## Table of crystals of space group P-62m that contain silicon with their elastic constant C12, transverse speed of sound and lattice parameter c

For 10 crystals of space group P-62m that contain silicon, the table gives elastic constant C12, transverse speed of sound and lattice parameter c. Everything in it was computed with PBEsol in the unnamed code.

| crystal | C12 (GPa) | transverse speed of sound (km/s) | c (Å) |
|---|---|---|---|
| Fe6Si2B | 185.06 | 3.74 | 2.8797 |
| TiNbSi | 117.31 | 3.96 | 3.5273 |
| Ti3Nb3SiGe2 | 117.96 | 3.59 | 3.5685 |
| TiNiSi | 121.43 | 4.26 | 3.5889 |
| HfTiSi | 80.37 | 3.35 | 3.6154 |
| ZrTiSi | 76.79 | 4.05 | 3.6625 |
| TiPdSi | 119.77 | 3.56 | 3.6980 |
| NbPdSi | 140.72 | 3.51 | 3.7819 |
| ZrPdSi | 120.53 | 3.26 | 3.8535 |
| YAgSi | 57.50 | 3.09 | 4.1593 |

There is a general tendency for the lattice parameter c to be smaller where the transverse speed of sound is higher, with some exceptions. TiNiSi doesn't fit that tendency. Its transverse speed of sound is higher than that of Fe6Si2B (4.26 km/s against 3.74 km/s), yet its lattice parameter c is larger (3.5889 Å against 2.8797 Å). ZrTiSi also goes against the trend when compared with Ti3Nb3SiGe2. Its transverse speed of sound is higher at 4.05 km/s against 3.59 km/s, while its lattice parameter c is larger at 3.6625 Å against 3.5685 Å.